Computed elastic constant C13 and lattice parameter a of crystals of space group P4_2/mnm

The following elastic constant C13 and lattice parameter a of 7 crystals of space group P4_2/mnm were calculated with LAMMPS 22 Jul 2025 at the rigid-ion Morse level.

| crystal | C13 (GPa) | a (Å) |
|---|---|---|
| SiO2 | 248 | 4.274 |
| GeO2 | 184 | 4.426 |
| TiO2 | 145 | 4.572 |
| SnO2 | 131 | 4.760 |
| ZrO2 | 183 | 4.863 |
| ZnO | 133 | 5.460 |
| MgO | 109 | 5.508 |

The lattice parameter a ranges from 4.274 Å for SiO2 to 5.508 Å for MgO. As a rule, though not strictly, the lattice parameter a falls as the elastic constant C13 rises in this table. Compare ZrO2 with TiO2: the elastic constant C13 is 183 GPa against 145 GPa, while the lattice parameter a is 4.863 Å against 4.572 Å, so the lattice parameter a of ZrO2 is larger despite its higher elastic constant C13. The series SiO2 4.274 Å, GeO2 4.426 Å, SnO2 4.760 Å replaces one element by the next in its group, and the lattice parameter a increases each time.